The table below lists the minimum optical phonon frequency and mean nearest-neighbour distance of 10 crystals that contain tungsten, all calculated with MACE-MPA-0 in MACE.

```
crystal	structure	min. optical phonon at Γ (cm⁻¹)	mean nearest-neighbour distance (Å)
TiAl6W	C2/m	145.09	2.640
TaWN2	Pmm2	118.58	2.186
Ta2WMoSi8	C222	95.20	2.557
TaWGe4	P4/mmm	89.78	2.741
W2SiC	Pmm2	70.65	2.282
NbW2C3	P-3m1	-56.81	2.178
VWSn2S8	C2/m	-92.84	2.444
TiWO4	P2_1/c	-108.02	1.974
Hf2NbWO8	Pm	-143.72	2.068
NbWO5	I4mm	-302.12	1.918
```

A larger mean nearest-neighbour distance tended to go with a higher minimum optical phonon frequency in this table. Against this tendency, the minimum optical phonon frequency of TaWGe4 (89.78 cm⁻¹) was lower than that of TaWN2 (118.58 cm⁻¹), even though TaWGe4 had the larger mean nearest-neighbour distance (2.741 Å against 2.186 Å). The mean nearest-neighbour distance ranged from 1.918 Å for NbWO5 up to 2.741 Å for TaWGe4. A negative frequency in the phonon table stood for an imaginary frequency, which meant that the structure was not stable in this form. Not all of these crystals have necessarily been made. Some exist only on paper, and the calculations did not decide the question.